Calculated Debye temperature and volume per atom of crystals of the Cu3Au type

This section records the Debye temperature and volume per atom calculated for 7 crystals of the Cu3Au type. All values came from PBE calculations carried out in GPAW.

| crystal | elastic Debye temperature (K) | volume per atom (Å³) |
|---|---|---|
| Ti3Au | 250.7 | 16.92 |
| Al3Co | 525.9 | 13.70 |
| Ni3Ge | 459.2 | 11.44 |
| Cu3Ge | 311.6 | 13.00 |
| LaIn3 | 216.9 | 27.36 |
| YSn3 | 177.8 | 26.20 |
| Cu3Au | 275.7 | 13.67 |

No crystal in the table exceeded LaIn3 in volume per atom (27.36 Å³), and none fell below Ni3Ge (11.44 Å³). Crystals with a higher Debye temperature tended to have a smaller volume per atom. This tendency did not hold for Al3Co and Cu3Ge. Although Al3Co had the higher Debye temperature (525.9 K against 311.6 K), its volume per atom of 13.70 Å³ was larger than the 13.00 Å³ of Cu3Ge.